## Calculated effective electron mass, formation energy and mean nearest-neighbour distance for crystals that contain tungsten

Calculations with PBEsol in VASP gave the effective electron mass, formation energy and mean nearest-neighbour distance listed here. The table holds 8 crystals that contain tungsten. The mean atomic mass does not depend on the method. It follows from the formula.

| crystal | structure | mean atomic mass (u) | electron mass (mₑ) | formation energy (eV/atom) | mean nearest-neighbour distance (Å) |
|---|---|---|---|---|---|
| BeWO4 | F-43m | 42.8 | 2.9 | -2.3641 | 1.64 |
| MgZnW2O8 | P2 | 48.8 | 1.7 | -2.2581 | 1.88 |
| WSO6 | P42_12 | 39.0 | 1.0 | -1.2347 | 1.70 |
| WPbO4 | I4_1/a | 75.8 | 1.0 | -1.9469 | 1.93 |
| HfW2SnN4O4 | Cm | 65.4 | 1.0 | -1.3705 | 1.93 |
| NiWO4 | P2/c | 51.1 | 0.8 | -1.7243 | 1.88 |
| WMoTeO9 | P-3m1 | 45.9 | 0.6 | -1.6741 | 1.89 |
| BaW2S6 | C2/m | 77.5 | 0.5 | -0.8652 | 2.41 |

Sort the crystals by formation energy. The effective electron mass then mostly falls along the list. So a higher formation energy tends to go with a smaller effective electron mass. The tendency does not hold for WSO6 and NiWO4. The formation energy is -1.2347 eV/atom for WSO6 and -1.7243 eV/atom for NiWO4. The effective electron mass is 1.0 mₑ for WSO6 and 0.8 mₑ for NiWO4, so larger for WSO6. BeWO4 has the largest effective electron mass, at 2.9 mₑ. BaW2S6 has the smallest, at 0.5 mₑ. Calculations of this kind leave one question open: can all these crystals be made? Some exist only on paper.